**Crystals that contain selenium compared by density and volume per atom**

The table lists the density and volume per atom of 10 crystals that contain selenium, calculated with PBEsol in the unnamed plane-wave code. Unlike the other columns, the mean atomic mass is not calculated but taken from the formula.

| crystal | mean atomic mass (u) | density (g/cm³) | volume per atom (Å³) |
|---|---|---|---|
| Al4HgAs4Se (R3m) | 69 | 4.79 | 23.8 |
| Zn2CdHgSe2S2 (Pm) | 83 | 5.86 | 23.6 |
| Ge2SnSe3 (Cm) | 83 | 5.91 | 23.5 |
| MnCd3Se4 (Pmm2) | 89 | 5.47 | 26.9 |
| Sr2Au2SeSF2 (P4mm) | 90 | 7.99 | 18.6 |
| HfTiSe4 (P2_1) | 90 | 7.09 | 21.2 |
| Lu2SeO2 (P-3m1) | 92 | 9.64 | 15.9 |
| SnSe2 (Fd-3m) | 92 | 5.79 | 26.4 |
| AgBiSeS (P2/m) | 107 | 7.86 | 22.6 |
| Bi4TeSeO4 (Cmmm) | 111 | 9.62 | 19.1 |

The volume per atom ranges from 15.9 Å³ for Lu2SeO2 to 26.9 Å³ for MnCd3Se4. The density and the volume per atom tend to change in opposite directions: crystals with a higher density mostly have a smaller volume per atom.

The trend is broken by MnCd3Se4 and Al4HgAs4Se. With 5.47 g/cm³, MnCd3Se4 has a higher density than Al4HgAs4Se with 4.79 g/cm³, but the volume per atom of MnCd3Se4 (26.9 Å³) is larger than that of Al4HgAs4Se (23.8 Å³). MnCd3Se4 is the denser of the two even though its volume per atom is larger. The reason is that its atoms are heavier on average, 89 u against 69 u for Al4HgAs4Se.

The calculations say nothing about whether all of these crystals can be made, and some of them exist only on paper.